We calculated the Fermi velocity and maximum atomic spin moment of 10 crystals of the CdI2 type with rVV10 in the unnamed code and give the results in the table.

| crystal | mean Fermi velocity (×10⁵ m/s) | max. spin moment of an atom (μB) |
|---|---|---|
| FeI2 | 1.0 | 3.42 |
| TiCl2 | 2.9 | 0.23 |
| CoI2 | 1.1 | 2.31 |
| VS2 | 3.1 | 0.53 |
| ReTe2 | 3.2 | 0.90 |
| FeBr2 | 1.2 | 3.47 |
| VTe2 | 1.9 | 1.36 |
| CrS2 | 2.7 | 2.20 |
| VSe2 | 2.8 | 0.83 |
| Al2Co | 4.7 | 0.59 |

No crystal here has a maximum atomic spin moment above that of FeBr2, which is 3.47 μB, and none has one below that of TiCl2, which is 0.23 μB. Crystals with a higher Fermi velocity mostly have a smaller maximum atomic spin moment, though not in every case. This does not hold for ReTe2 against TiCl2. With 3.2 ×10⁵ m/s its Fermi velocity is higher than the 2.9 ×10⁵ m/s of TiCl2, but its maximum atomic spin moment is larger: 0.90 μB compared with 0.23 μB. Down the group, the maximum atomic spin moment grows step by step: VS2 0.53 μB, VSe2 0.83 μB, VTe2 1.36 μB.